This entry collects maximum zone-centre phonon frequency without LO shift, entropy at 298 K and Poisson's ratio of 17 crystals of space group Pm-3m, each obtained with PET-OMAD-S in UPET 0.3.1.

| crystal | max. phonon at Γ, no LO shift (cm⁻¹) | entropy at 298 K (J/(K·mol of atoms)) | Poisson's ratio |
|---|---|---|---|
| Sr3PbO | 241 | 41 | 0.173 |
| Lu3InC | 388 | 38 | 0.203 |
| Y3TlC | 328 | 37 | 0.180 |
| Y3PbC | 389 | 35 | 0.184 |
| Ca3TlN | 265 | 35 | 0.258 |
| Y3InC | 320 | 35 | 0.188 |
| LaRh3B | 451 | 33 | 0.339 |
| Y3SnC | 401 | 33 | 0.192 |
| Ca3GeN | 345 | 31 | 0.206 |
| Sc3PbB | 474 | 30 | 0.168 |
| YRh3B | 529 | 29 | 0.304 |
| Sc3SnC | 506 | 25 | 0.183 |
| Sc3AlO | 530 | 23 | 0.218 |
| TaO | 546 | 23 | 0.267 |
| Sc3TiN4 | 586 | 14 | 0.186 |
| CaB6 | 1256 | 13 | 0.279 |
| BaB6 | 1091 | 11 | 0.125 |

- A higher maximum zone-centre phonon frequency without LO shift generally goes with a lower entropy at 298 K across these crystals.
- Lu3InC and Ca3TlN go against this tendency: Lu3InC has the higher maximum zone-centre phonon frequency without LO shift (388 cm⁻¹ against 265 cm⁻¹), yet its entropy at 298 K is higher (38 J/(K·mol of atoms) against 35 J/(K·mol of atoms)).
- The mean maximum zone-centre phonon frequency without LO shift is 760 cm⁻¹ for the 5 crystals that contain boron and 404 cm⁻¹ for all others.
- The maximum zone-centre phonon frequency without LO shift ranges from 241 cm⁻¹ for Sr3PbO to 1256 cm⁻¹ for CaB6.